The table below lists the Debye temperature, Poisson's ratio, density and longitudinal speed of sound of 15 crystals of 5 elements, calculated with r2SCAN in the unnamed code. Not all of these crystals may be possible to make, and calculations of this kind cannot decide that. Some exist only on paper.

| crystal | elastic Debye temperature (K) | Poisson's ratio | density (g/cm³) | longitudinal speed of sound (km/s) |
|---|---|---|---|---|
| AlB2SbAsP (Cm) | 528.12 | 0.2013 | 4.362 | 6.824 |
| Hf6Ta2Si2GeC (C2) | 389.91 | 0.2174 | 12.772 | 5.072 |
| CsScWMoO8 (P3m1) | 265.91 | 0.2315 | 4.062 | 3.699 |
| BaSrTiSnO6 (I-4) | 568.42 | 0.2523 | 6.211 | 7.029 |
| AlGaIn2As2P2 (Fmm2) | 333.41 | 0.2680 | 4.620 | 5.170 |
| Al3In3SbAs2P3 (Pm) | 328.24 | 0.2700 | 4.356 | 5.167 |
| YAlGaInO6 (R3) | 575.77 | 0.2759 | 6.175 | 6.870 |
| ZnCdSn2As2P2 (P1) | 288.03 | 0.2762 | 5.133 | 4.590 |
| Sr3ZrTiRuO9 (P3m1) | 584.56 | 0.2762 | 5.637 | 7.398 |
| Ti2Al2RhIrRu2 (I4mm) | 482.50 | 0.2813 | 9.629 | 6.346 |
| Al2Ga2Sb2PN (P2) | 327.25 | 0.3015 | 4.709 | 5.112 |
| In4Cu4Te3SeS4 (P1) | 235.78 | 0.3269 | 5.453 | 4.063 |
| In2Cu2TeSeS2 (P1) | 240.66 | 0.3296 | 5.390 | 4.134 |
| MgAg2SnTe3S (Cc) | 169.93 | 0.3557 | 5.199 | 3.363 |
| Ba2NaCu2AgO4 (P-1) | 208.39 | 0.3565 | 5.498 | 3.453 |

Crystals with a higher Debye temperature mostly have a higher longitudinal speed of sound as well. One pair that goes against it is Hf6Ta2Si2GeC (Debye temperature 389.91 K, longitudinal speed of sound 5.072 km/s) and Al3In3SbAs2P3 (Debye temperature 328.24 K, longitudinal speed of sound 5.167 km/s). Hf6Ta2Si2GeC has the higher Debye temperature, yet its longitudinal speed of sound is lower. The longitudinal speed of sound ranges from 3.363 km/s for MgAg2SnTe3S up to 7.398 km/s for Sr3ZrTiRuO9. Mean longitudinal speed of sound: 6.924 km/s for the 3 crystals that contain titanium, 4.793 km/s for all others.